The minimum optical phonon frequency, elastic constant C12 and volume per atom of crystals of three elements

This table gives 8 crystals of three elements and their minimum optical phonon frequency, elastic constant C12 and volume per atom. All values come from PET-OMAD-S calculations run in UPET 0.3.1.

| crystal | min. optical phonon at Γ (cm⁻¹) | C12 (GPa) | volume per atom (Å³) |
|---|---|---|---|
| Zn2TeS (R3m) | 48.9 | 38.4 | 23.5 |
| BaPb2As2 (P-3m1) | 52.2 | 46.5 | 31.6 |
| Al6AsP5 (P3m1) | 53.5 | 53.0 | 20.8 |
| Li2InRh (F-43m) | 164.1 | 72.0 | 15.1 |
| Sc5GaAs6 (P4/mmm) | 35.6 | 83.6 | 19.9 |
| YInAu2 (Heusler) | 69.1 | 89.7 | 20.4 |
| ZrZnAg2 (Heusler) | 112.1 | 111.3 | 17.2 |
| Hf5CN4 (R-3m) | 80.9 | 137.7 | 11.5 |

The minimum optical phonon frequency and the volume per atom tend to move in opposite directions. A higher minimum optical phonon frequency usually goes with a smaller volume per atom. BaPb2As2 and Sc5GaAs6 are an exception. BaPb2As2 has the higher minimum optical phonon frequency (52.2 cm⁻¹ against 35.6 cm⁻¹). Yet its volume per atom is larger, at 31.6 Å³ against 19.9 Å³. Of the crystals in the table, Li2InRh has the highest minimum optical phonon frequency, at 164.1 cm⁻¹. Sc5GaAs6 has the lowest, at 35.6 cm⁻¹.